**Calculated ionisation energy and electron affinity: films with (110) faces**

The ionisation energy and electron affinity in the following table are calculated values. They were obtained with PBE in CP2K for 14 films with (110) faces. Note the two steps: the structures were relaxed with PBEsol, and the properties were calculated afterwards with a different method.

\begin{tabular}{lrrrr}
\hline
crystal & crystal structure & film & ionisation energy (eV) & electron affinity (eV) \\
\hline
Pb4TeSe2S(110) & P4mm & 9.2 Å & 4.4 & 3.869 \\
PdPtS2(110) & Pmm2 & 9.0 Å & 5.3 & 5.195 \\
BaLi4N2(110) & I4\_1/amd & 6.8 Å & 1.8 & 1.760 \\
Rb4HCl3(110) & P4/mmm & 16.2 Å & 3.9 & 0.836 \\
Sc3InN4(110) & P4/mmm & 11.3 Å & 3.9 & 3.049 \\
Pb5Te4Se(110) & I4/mmm & 9.6 Å & 4.2 & 3.619 \\
ScTaO4(110) & I4\_1md & 9.5 Å & 7.7 & 4.004 \\
TiSnSe4(110) & Imma & 5.2 Å & 5.5 & 5.081 \\
HfTiO4(110) & I4\_1md & 7.1 Å & 7.6 & 5.039 \\
TaCrO4(110) & I4\_1md & 4.7 Å & 6.1 & 5.056 \\
InAs(110) & – & 11 Å, As at the surface & 4.8 & 4.161 \\
HfSiO4(110) & I4\_1/amd & 9.3 Å & 7.9 & 3.452 \\
YSc3InN5(110) & I4mm & 6.9 Å & 3.5 & 2.634 \\
Ti2N2O(110) & Cmc2\_1 & 20.5 Å & 4.6 & 2.562 \\
\hline
\end{tabular}

Crystals with a higher ionisation energy tend to have a larger electron affinity as well. One exception is HfSiO4(110), whose ionisation energy of 7.9 eV is higher than the 5.3 eV of PdPtS2(110), whilst its electron affinity, 3.452 eV, is smaller than 5.195 eV. Comparing ScTaO4(110) with TiSnSe4(110) gives another case of this kind. Of the two, ScTaO4(110) has the higher ionisation energy (7.7 eV, compared with 5.5 eV), yet its electron affinity (4.004 eV) is smaller than that of TiSnSe4(110) (5.081 eV). If you split the table into the 5 crystals that contain oxygen and the rest, the mean ionisation energy is 6.8 eV for the first group and 4.1 eV for the second. The ionisation energy ranges from 1.8 eV for BaLi4N2(110) to 7.9 eV for HfSiO4(110).